### Calculated values: mean nearest-neighbour distance, surface energy and density of states near the Fermi level of films with (001) faces

The table below lists mean nearest-neighbour distance, surface energy and density of states near the Fermi level for 8 films with (001) faces, calculated with PBE in CP2K.

```
crystal	crystal structure	film	mean nearest-neighbour distance (Å)	surface energy (J/m²)	DOS within 0.2 eV of the Fermi level (states/eV per atom)
InTe(001)	rock salt	9.4 Å	3.116	0.22	0.450
Pt(001)	fcc	17.9 Å	2.791	2.00	1.942
TiW2(001)	Fmmm	20.0 Å	2.708	3.04	1.025
ReMo2(001)	Fmmm	6.6 Å	2.656	2.98	1.190
WMo(001)	Imma	4.4 Å	2.584	2.90	0.833
CoMo2S4(001)	C2/m	16.1 Å	2.292	1.97	0.597
HfC(001)	rock salt	9.3 Å	2.269	1.78	0.142
TiN(001)	rock salt	10.4 Å	2.079	1.30	0.427
```

The density of states near the Fermi level of Pt(001) is the highest in the set (1.942 states/eV per atom), and that of HfC(001) is the lowest (0.142 states/eV per atom). Crystals with a higher density of states near the Fermi level tend to have a higher surface energy as well, though not without exceptions. The tendency breaks for InTe(001) and HfC(001). Although the density of states near the Fermi level of InTe(001) (0.450 states/eV per atom) is higher than that of HfC(001) (0.142 states/eV per atom), the surface energy of InTe(001) (0.22 J/m²) is lower than that of HfC(001) (1.78 J/m²). Another case of this kind concerns Pt(001) and TiW2(001). Of the two, Pt(001) has the higher density of states near the Fermi level, 1.942 states/eV per atom as opposed to 1.025 states/eV per atom, whereas its surface energy is lower: 2.00 J/m² against 3.04 J/m² for TiW2(001).